## Computed surface energy and band gap in films with (010) faces that contain aluminium

The surface energy and band gap shown below were computed for 7 films with (010) faces that contain aluminium using PBEsol in VASP 6.6.1.

```
crystal          crystal structure    film  surface energy (J/m²)  band gap (eV)
AlSb(010)                       Cm   6.4 Å                   0.46            0.0
Al3GaSb3P(010)                  Cm   6.3 Å                   0.66            0.0
Y2Sc2AlPN4(010)               Imm2   6.8 Å                   1.17            0.0
NbAl(010)                     Cmmm  19.3 Å                   1.90            0.0
Sc2AlInN4(010)                  Cm   6.3 Å                   2.20            1.0
CaAl2O4(010)                P2_1/m   7.5 Å                   1.03            4.0
TiAl6Ni(010)                  C2/m   3.9 Å                   1.53            0.0
```

For these crystals, the surface energy and the band gap appear to vary independently of one another. In terms of surface energy, the table spans from AlSb(010), at 0.46 J/m², up to Sc2AlInN4(010), at 2.20 J/m².